Listed here are 8 crystals of space group P2 with their density and longitudinal speed of sound, as calculated with PET-OMat-S in UPET 0.3.1.

```
crystal	density (g/cm³)	longitudinal speed of sound (km/s)
Co3Ir4Ru	16.479	5.10
MgHgW2O8	7.852	4.65
HfTiSi2Ge2	7.322	5.64
MgCdW2O8	7.066	5.25
MgZnW2O8	7.036	5.58
ZrHf2MoO8	6.593	5.78
ZrHfTiMoO8	5.556	6.37
MgZn2CdSe2S2	4.222	4.48
```

No crystal here exceeds the longitudinal speed of sound of ZrHfTiMoO8, which is 6.37 km/s, and none falls below that of MgZn2CdSe2S2, which is 4.48 km/s. Between longitudinal speed of sound and density there is no evident link in these data. In the series MgZnW2O8 5.58 km/s, MgCdW2O8 5.25 km/s, MgHgW2O8 4.65 km/s a single element is replaced by the next one down its group each time, and each replacement lowers the longitudinal speed of sound.